For 7 films that contain oxygen, we calculated the surface energy, mean nearest-neighbour distance and band gap with PBE, using VASP, and the results are collected in the table below.

```json
[
  {"crystal": "HfWO4(100)", "crystal structure": "P2_1", "film": "9.9 Å", "surface energy (J/m²)": 1.06, "mean nearest-neighbour distance (Å)": 2.020, "band gap (eV)": 0.28},
  {"crystal": "ZnO(001)", "crystal structure": "rock salt", "film": "13.0 Å", "surface energy (J/m²)": 0.59, "mean nearest-neighbour distance (Å)": 2.158, "band gap (eV)": 0.67},
  {"crystal": "InCu3O2(100)", "crystal structure": "P2", "film": "9.1 Å", "surface energy (J/m²)": 0.40, "mean nearest-neighbour distance (Å)": 1.933, "band gap (eV)": 0.00},
  {"crystal": "ZrO2(001)", "crystal structure": "P2_1/c", "film": "5.3 Å", "surface energy (J/m²)": 1.04, "mean nearest-neighbour distance (Å)": 1.997, "band gap (eV)": 3.92},
  {"crystal": "Al2O3(010)", "crystal structure": "Pnnm", "film": "9.7 Å", "surface energy (J/m²)": 1.57, "mean nearest-neighbour distance (Å)": 1.719, "band gap (eV)": 3.18},
  {"crystal": "MnO(110)", "crystal structure": "rock salt", "film": "4.7 Å", "surface energy (J/m²)": 1.10, "mean nearest-neighbour distance (Å)": 2.124, "band gap (eV)": 0.00},
  {"crystal": "SnO2(100)", "crystal structure": "I4/m", "film": "16.2 Å", "surface energy (J/m²)": 0.77, "mean nearest-neighbour distance (Å)": 2.069, "band gap (eV)": 0.64}
]
```

Within this table, the band gap and the mean nearest-neighbour distance show no clear relation to each other. The largest mean nearest-neighbour distance in the table belongs to ZnO(001) (2.158 Å), and the smallest belongs to Al2O3(010) (1.719 Å).